We calculated the volume per atom, shear modulus, Debye temperature and density of 9 crystals that contain magnesium. The method was MACE-MPA-0. The program was MACE 0.3.16. The results are collected in the table below.

| crystal | volume per atom (Å³) | shear modulus (GPa) | elastic Debye temperature (K) | density (g/cm³) |
|---|---|---|---|---|
| Li2MgHg (P4/mmm) | 18.716 | 13.9 | 202.8 | 5.296 |
| Mg2ZnHgTe2S2 (Fmm2) | 28.632 | 15.9 | 203.1 | 4.596 |
| Mg3HgSeS3 (P3m1) | 25.222 | 16.8 | 243.5 | 3.692 |
| MgSnP (P4/nmm) | 22.854 | 23.5 | 277.4 | 4.214 |
| MgGeAsP (P-4) | 23.898 | 21.3 | 285.4 | 3.523 |
| LaMgSi (I4_1md) | 25.408 | 32.4 | 314.1 | 4.167 |
| MgS (wurtzite) | 23.194 | 19.3 | 362.2 | 2.018 |
| Mg2Zn3O5 (R3m) | 12.333 | 44.2 | 462.9 | 4.372 |
| Mg3ZnSi2O8 (R-3m) | 9.858 | 99.0 | 778.6 | 3.880 |

Let us start with the shear modulus. Mg3ZnSi2O8 has the highest shear modulus in the table, at 99.0 GPa. Li2MgHg has the lowest, at 13.9 GPa. The Debye temperature and the shear modulus tend to move together. Where the Debye temperature is higher, the shear modulus is usually higher too. A few crystals may not follow this. Not every crystal follows this trend. Compare MgS with MgSnP. MgS has the higher Debye temperature of the two, 362.2 K against 277.4 K. Yet its shear modulus is lower, 19.3 GPa against 23.5 GPa. Now split the table into two groups. 3 crystals contain zinc. Their mean shear modulus is 53.0 GPa. The remaining crystals have a mean shear modulus of 21.2 GPa.